### Computed change in volume per atom and density of states near the Fermi level across point defects in crystals that contain tin

The table lists change in volume per atom and density of states near the Fermi level for 11 point defects in crystals that contain tin. All values were obtained from PBEsol calculations in VASP 6.6.1.

```
crystal     crystal structure                      defect  change in volume (%)  DOS within 0.4 eV of the Fermi level (states/eV per atom)
Zr3Sn                   Pm-3n  Ge-doped, cell of 32 atoms                -0.964                                                      1.261
Ge5Sn7                   Pmm2                      20% As                 0.837                                                      0.178
Nb2SnC               P6_3/mmc                    12.5% Sb                 0.126                                                      0.488
SiGe4Sn                  P3m1  Sb-doped, cell of 24 atoms                 0.721                                                      0.158
PtSn2                fluorite  Al-doped, cell of 24 atoms                -1.869                                                      0.341
Cu3Ag3Sn2                  Pm                    16.7% Cd                 2.314                                                      0.248
Si7Ge4SnC4               P3m1                    14.3% Ga                 1.802                                                      0.141
Sn4As3                   R-3m                     8.33% P                -0.661                                                      0.351
TiCo2Sn               Heusler  Al-doped, cell of 32 atoms                -1.383                                                      0.568
MnAuSn           half-Heusler                      25% Zn                 0.211                                                      0.346
Cs4Au7Sn2                R-3m  Bi-doped, cell of 26 atoms                 1.887                                                      0.296
```

Crystals with a higher density of states near the Fermi level tend to have a smaller change in volume per atom. Compared with Al-doped PtSn2, Nb2SnC with 12.5% Sb has a higher density of states near the Fermi level (0.488 states/eV per atom versus 0.341 states/eV per atom) and yet a larger change in volume per atom (0.126 % versus -1.869 %). A further exception is Bi-doped Cs4Au7Sn2: its density of states near the Fermi level of 0.296 states/eV per atom is higher than the 0.158 states/eV per atom of Sb-doped SiGe4Sn, yet its change in volume per atom of 1.887 % is larger than that of Sb-doped SiGe4Sn (0.721 %).